Crystals that contain tellurium: volume per atom, effective electron mass, minimum direct gap and density

The table lists the volume per atom, effective electron mass, minimum direct gap and density of 11 crystals that contain tellurium. All values were calculated with PBE in VASP 6.6.1.

\begin{tabular}{lrrrrr}
\hline
crystal & structure & volume per atom (Å³) & electron mass (mₑ) & minimum direct gap (eV) & density (g/cm³) \\
\hline
Mo2TeSO12 & I4mm & 15.54 & 1.47 & 1.2 & 3.6 \\
ZrTeH2O6 & R-3 & 9.44 & 1.11 & 2.8 & 5.6 \\
Tl6TeO6 & R-3 & 23.52 & 0.46 & 1.6 & 7.9 \\
MgPb2TeO6 & Fm-3m & 13.15 & 0.46 & 2.3 & 8.4 \\
LiAuTe & Fddd & 26.95 & 0.38 & 1.7 & 6.8 \\
KAuTe5 & Ibam & 39.75 & 0.35 & 0.5 & 5.2 \\
Cd3Pb3Te4Se2 & P3m1 & 39.53 & 0.34 & 0.6 & 5.7 \\
Cd3PbTe2Se2 & Pm & 35.28 & 0.29 & 1.0 & 5.6 \\
Mg5TeSeS3 & Imm2 & 25.80 & 0.25 & 1.9 & 2.7 \\
MgTe & P6\_3mc & 34.46 & 0.17 & 2.3 & 3.7 \\
MgZnCd2Te4 & Cm & 34.07 & 0.09 & 1.0 & 5.0 \\
\hline
\end{tabular}

KAuTe5 has the largest volume per atom in the table, at 39.75 Å³. ZrTeH2O6 has the smallest, at 9.44 Å³. The table shows a tendency. The minimum direct gap mostly falls as the volume per atom grows. MgTe and Mo2TeSO12 go against this tendency. The volume per atom of MgTe is larger, at 34.46 Å³ against 15.54 Å³. Yet its minimum direct gap is larger, at 2.3 eV against 1.2 eV.